Change in volume per atom and distance to the site's neighbours for a set of point defects in crystals that contain titanium

For 10 point defects in crystals that contain titanium, change in volume per atom and distance to the site's neighbours were computed at the SevenNet-0 level using SevenNet and are summarized in the table.

| crystal | crystal structure | defect | change in volume (%) | mean distance to neighbours (Å) |
|---|---|---|---|---|
| TiZnO3 | R-3 | 25% Cd | 3.6 | 2.3119 |
| TiN | rock salt | Ce-doped, cell of 32 atoms | 3.5 | 2.2844 |
| TiMnP2 | P-3m1 | 25% Se | 3.5 | 2.5917 |
| SrTiO3 | cubic perovskite | 16.7% N | 2.0 | 2.0057 |
| TiSiO4 | P2_1 | 4.17% N | 1.2 | 1.7303 |
| TiPtSi | Pnma | 12.5% As | 1.0 | 2.6543 |
| TiNbC2 | R-3m | 7.14% B | 0.9 | 2.2807 |
| Ti4O5 | I4/m | F-doped, cell of 36 atoms | 0.7 | 2.3032 |
| TiSi | Pnma | 6.25% Zn, +2.4% biaxial strain in the (100) plane | 0.5 | 2.6288 |
| ZrTiN2 | R-3m | 14.3% V | −0.5 | 2.1821 |

Distance to the site's neighbours and change in volume per atom show no systematic correlation here. Distance to the site's neighbours is almost the same for Ce-doped TiN and TiNbC2 with 7.14% B (2.2844 Å, 2.2807 Å), whereas their change in volume per atom values are 3.5 % and 0.9 %. The largest distance to the site's neighbours is found for TiPtSi with 12.5% As, the smallest distance to the site's neighbours for TiSiO4 with 4.17% N. Mean distance to the site's neighbours: 2.0878 Å for the 4 crystals that contain oxygen, 2.4370 Å for the rest.